The table below lists the mean nearest-neighbour distance and band gap of 10 crystals of space group Pmmm that contain silicon, all calculated with AM05 in VASP 6.6.1.

| crystal | mean nearest-neighbour distance (Å) | band gap (eV) |
|---|---|---|
| Hf4SiGeSn2O16 | 1.94 | 2.0 |
| TiPtSi2 | 2.60 | 0.0 |
| Si3GeO8 | 1.79 | 3.8 |
| Si2GeSnO8 | 1.83 | 2.3 |
| Hf4Ti2SiGeO16 | 1.92 | 1.5 |
| Hf4TiSiGeSnO16 | 1.93 | 1.7 |
| Si3SnO8 | 1.81 | 3.1 |
| Ti2TaVSi4 | 2.53 | 0.0 |
| HfTi2TaSi4 | 2.61 | 0.0 |
| NbPtSi2 | 2.65 | 0.0 |

Splitting the table, the 6 entries that contain oxygen come out at a mean band gap of 2.4 eV, compared with 0.0 eV for the remainder. Crystals with a larger mean nearest-neighbour distance tend to have a smaller band gap, though there are exceptions. Exceptions exist. For Hf4SiGeSn2O16, the mean nearest-neighbour distance is 1.94 Å and the band gap 2.0 eV, for Hf4Ti2SiGeO16 they are 1.92 Å and 1.5 eV, so the mean nearest-neighbour distance of Hf4SiGeSn2O16 is larger while its band gap is larger.